### Table of volume per atom, formation energy and density for crystals that contain selenium

The table covers 19 crystals that contain selenium. Their volume per atom, formation energy and density were obtained from calculations with MACE-MPA-0 in MACE 0.3.16. Mean atomic masses are taken from the chemical formula, not calculated.

| crystal | mean atomic mass (u) | volume per atom (Å³) | formation energy (eV/atom) | density (g/cm³) |
|---|---|---|---|---|
| Mg2TeSe (R3m) | 64 | 30.6 | -1.0588 | 3.5 |
| Cd4Te2SeS (Pmm2) | 102 | 32.2 | -0.5398 | 5.3 |
| Li3SeS2 (P4/mmm) | 27 | 15.7 | -0.7255 | 2.9 |
| CdAu2SiSe4 (I-4) | 106 | 26.2 | -0.2509 | 6.7 |
| Na2SeO (P4/mmm) | 35 | 16.0 | -0.8935 | 3.6 |
| ZrTiSeS3 (Amm2) | 52 | 22.3 | -1.2330 | 3.9 |
| Sc4Se2SO3 (C2) | 42 | 17.0 | -2.4422 | 4.1 |
| Cs2Se3 (Cmc2_1) | 101 | 41.5 | -0.8538 | 4.0 |
| Pb5SeS4 (Immm) | 124 | 27.9 | -0.5479 | 7.4 |
| HfSnSe4 (P-4m2) | 102 | 25.7 | -0.6185 | 6.6 |
| Na2Bi2SeO3 (Imm2) | 74 | 21.5 | -1.2349 | 5.7 |
| Mg4Se3S (Cc) | 46 | 26.2 | -1.2969 | 2.9 |
| Li6SeC (P-6m2) | 17 | 13.0 | -0.2609 | 2.1 |
| Mg5CdSe4S2 (Cm) | 51 | 26.3 | -1.1972 | 3.2 |
| CuBiSeO (P4/nmm) | 92 | 17.8 | -0.7379 | 8.6 |
| RbGdSe2 (R-3m) | 100 | 32.1 | -1.7669 | 5.2 |
| Nb2Se5 (I4/mmm) | 83 | 40.6 | -0.2797 | 3.4 |
| Ba3SeO2 (I4/mmm) | 87 | 28.1 | -2.2096 | 5.1 |
| LaNbSe4 (I4_1/a) | 91 | 28.9 | -1.0800 | 5.3 |

Where the mean atomic mass is higher, the density is usually higher too. The trend does not hold for Cs2Se3 compared with Na2Bi2SeO3. With a mean atomic mass of 101 u against 74 u, Cs2Se3 still has the lower density, 4.0 g/cm³ against 5.7 g/cm³. Cs2Se3 has the heavier atoms but is the less dense of the two, because they take up more room: 41.5 Å³ per atom against 21.5 Å³ for Na2Bi2SeO3. Likewise, Nb2Se5 has a higher mean atomic mass than Sc4Se2SO3 (83 u vs. 42 u) but the lower density of the two (3.4 g/cm³ vs. 4.1 g/cm³). Despite heavier atoms, Nb2Se5 is less dense than Sc4Se2SO3. The volume per atom accounts for this: 40.6 Å³ for Nb2Se5, 17.0 Å³ for Sc4Se2SO3. The 3 crystals that contain magnesium have a mean density of 3.2 g/cm³. For the others, the mean is 5.0 g/cm³.